## Computed maximum zone-centre phonon frequency without LO shift, Young's modulus and elastic constant C12 for crystals that contain nickel

All values in the table were calculated with MACE-MPA-0 in MACE 0.3.16 and give the maximum zone-centre phonon frequency without LO shift, Young's modulus and elastic constant C12 of 10 crystals that contain nickel.

| crystal | structure | max. phonon at Γ, no LO shift (cm⁻¹) | Young's modulus (GPa) | C12 (GPa) |
|---|---|---|---|---|
| Co3NiSi3Ge | R3 | 386 | 255 | 152.4 |
| AlCdNi6C2 | P4/mmm | 563 | 169 | 117.6 |
| Al2CoNi | P3m1 | 351 | 153 | 105.0 |
| FeCoNiPt | P4/mmm | 239 | 265 | 164.6 |
| TiAlCoNi | P4mm | 358 | 170 | 156.5 |
| HfNiSi4 | R-3m | 375 | 149 | 68.7 |
| CoNiSi2Sb2 | R3m | 272 | 71 | 97.0 |
| Co4Ni4CN | P4/mmm | 586 | 215 | 127.7 |
| CoNiPt | P3m1 | 248 | 258 | 163.4 |
| NiPd3Si4 | R3 | 300 | 75 | 120.4 |

Of all entries, FeCoNiPt has the highest Young's modulus and CoNiSi2Sb2 the lowest Young's modulus, with 265 GPa and 71 GPa. Crystals with a higher Young's modulus tend to have a higher elastic constant C12. One exception is Al2CoNi, whose Young's modulus (153 GPa) is higher than that of NiPd3Si4 (75 GPa) while its elastic constant C12 (105.0 GPa) is lower than that of NiPd3Si4 (120.4 GPa). For the 4 crystals that contain silicon, the mean Young's modulus is 138 GPa, compared with 205 GPa for the rest. A pair with similar Young's modulus but clearly different elastic constant C12 is AlCdNi6C2 (169 GPa, 117.6 GPa) and TiAlCoNi (170 GPa, 156.5 GPa).